### Table of formation energy and mean nearest-neighbour distance for crystals that contain aluminium

Calculated values of formation energy and mean nearest-neighbour distance are tabulated for 15 crystals that contain aluminium. The method is AM05 and the program VASP.

| crystal | structure | formation energy (eV/atom) | mean nearest-neighbour distance (Å) |
|---|---|---|---|
| Al6Ni2PtRh3 | P4mm | -0.91 | 2.54 |
| Al6CoRh2Ru3 | Cmmm | -0.78 | 2.54 |
| Sc3Al3Ga2Ni | P-62m | -0.70 | 2.60 |
| NbAlRu2 | P4/mmm | -0.57 | 2.64 |
| Al2Ni | P-62m | -0.44 | 2.48 |
| AlAu | R-3m | -0.30 | 2.69 |
| TiAl | CsCl type | -0.28 | 2.73 |
| SrAl2InAs | P3m1 | -0.23 | 2.78 |
| AlCoAgPt | F-43m | -0.19 | 2.62 |
| Al3GaSb2As2 | R3m | -0.19 | 2.52 |
| BaMgAl3 | I-4m2 | -0.15 | 2.88 |
| Cr2Al | I4/mmm | -0.12 | 2.43 |
| AlGa4Sb5 | I-4m2 | -0.12 | 2.66 |
| Al2InSb2As | P3m1 | -0.11 | 2.63 |
| AlCuAg | P3m1 | -0.03 | 2.60 |

The mean nearest-neighbour distance ranges from 2.43 Å for Cr2Al to 2.88 Å for BaMgAl3. No clear link between the mean nearest-neighbour distance and the formation energy can be seen here. NbAlRu2 (2.64 Å) and Al2InSb2As (2.63 Å) are close in mean nearest-neighbour distance. Their formation energies, -0.57 eV/atom and -0.11 eV/atom, are not.